## Table of ionisation energy and electron affinity for films with (11-20) faces that contain oxygen

Listed below are 15 films with (11-20) faces that contain oxygen with their ionisation energy and electron affinity, as calculated with PBE in CP2K. Structural relaxation had been carried out earlier with a different method, PBEsol.

| crystal | crystal structure | film | ionisation energy (eV) | electron affinity (eV) |
|---|---|---|---|---|
| NaMoO2(11-20) | R-3m | 5.7 Å | 1.95 | 1.889 |
| NaCoO2(11-20) | R-3m | 5.8 Å | 3.18 | 3.137 |
| La2O3(11-20) | P-3m1 | 7.8 Å | 3.83 | 1.098 |
| LaYO3(11-20) | P3m1 | 7.6 Å | 4.12 | 1.220 |
| CuScO2(11-20) | P6_3/mmc | 8.0 Å | 4.19 | 2.072 |
| W2CO(11-20) | P3m1 | 7.3 Å | 4.63 | 4.546 |
| MgZnO2(11-20) | R-3m | 7.5 Å | 4.72 | 3.857 |
| Ga2CO(11-20) | R3m | 6.6 Å | 5.18 | 5.049 |
| ScAlMgO4(11-20) | R3m | 4.9 Å | 5.35 | 1.931 |
| MgGaInO4(11-20) | R3m | 5.0 Å | 5.85 | 4.212 |
| GaAgO2(11-20) | P3m1 | 9.4 Å | 5.94 | 5.611 |
| HfCdO3(11-20) | R3c | 11.0 Å | 6.33 | 3.976 |
| ScInO3(11-20) | R3c | 10.8 Å | 6.68 | 4.547 |
| WO3(11-20) | P6/mmm | 8.6 Å | 6.84 | 6.205 |
| LiBiO3(11-20) | R-3c | 10.8 Å | 7.47 | 7.364 |

A higher ionisation energy mostly went together with a larger electron affinity. Compared with Ga2CO(11-20), HfCdO3(11-20) had a higher ionisation energy, 6.33 eV against 5.18 eV, but a smaller electron affinity, 3.976 eV against 5.049 eV, contrary to the tendency.

The tendency did not hold for ScAlMgO4(11-20) and W2CO(11-20) either. Of the two, ScAlMgO4(11-20) had the higher ionisation energy (5.35 eV, against 4.63 eV for W2CO(11-20)), and yet the electron affinity of ScAlMgO4(11-20), 1.931 eV, was smaller than the 4.546 eV of W2CO(11-20). The ionisation energy ranged from 1.95 eV for NaMoO2(11-20) to 7.47 eV for LiBiO3(11-20).